## The distance to the site's neighbours and change in volume per atom of point defects in crystals that contain oxygen

What follows is a table of distance to the site's neighbours and change in volume per atom for 14 point defects in crystals that contain oxygen, all of it calculated with SevenNet-0 in SevenNet 0.13.0.

| crystal | crystal structure | defect | mean distance to neighbours (Å) | change in volume (%) |
|---|---|---|---|---|
| Zr3GeO8 | I-42m | Nb-doped, cell of 24 atoms | 2.19 | -1.250 |
| Ta2O5 | Pmmn | 6.25% V | 1.97 | -0.590 |
| MgZn2Cd3O6 | P3m1 | 16.7% Cu | 2.04 | -0.178 |
| Nb4O5 | P4_2/nmc | 5% N | 2.15 | 0.055 |
| Fe2SiO4 | spinel | Al-doped, cell of 28 atoms | 1.80 | 0.198 |
| Zn3CdO4 | P3m1 | N-doped, cell of 32 atoms | 2.00 | 0.335 |
| GaInO3 | R-3 | F-doped, cell of 40 atoms | 2.30 | 1.022 |
| MgRh2O4 | spinel | Au-doped, cell of 56 atoms | 2.24 | 1.044 |
| NbO | Pm-3m | B-doped, cell of 24 atoms | 2.16 | 1.303 |
| SrZrO3 | Pnma | 8.33% F | 2.30 | 1.663 |
| TaIrO4 | Pmn2_1 | 25% Sb | 2.25 | 2.420 |
| MgZn2O3 | Pmm2 | 12.5% Ag | 2.25 | 2.491 |
| CaCo4O8 | R-3m | Cl-doped, cell of 26 atoms | 2.41 | 4.005 |
| SnO2 | rutile | 12.5% Se | 2.56 | 17.298 |

The distances to the site's neighbours range from 1.80 Å for Al-doped Fe2SiO4 up to 2.56 Å for SnO2 with 12.5% Se. The change in volume per atom and the distance to the site's neighbours largely move in step: the larger the one, the larger the other, as a rule. The tendency does not hold for Al-doped Fe2SiO4 compared with Nb-doped Zr3GeO8. Although the change in volume per atom of Al-doped Fe2SiO4 is larger (0.198 % against -1.250 %), its distance to the site's neighbours, 1.80 Å, is smaller than the 2.19 Å of Nb-doped Zr3GeO8. A second exception involves N-doped Zn3CdO4 and Nb4O5 with 5% N: N-doped Zn3CdO4 has the larger change in volume per atom (0.335 % against 0.055 %), yet its distance to the site's neighbours of 2.00 Å is smaller than the 2.15 Å of Nb4O5 with 5% N.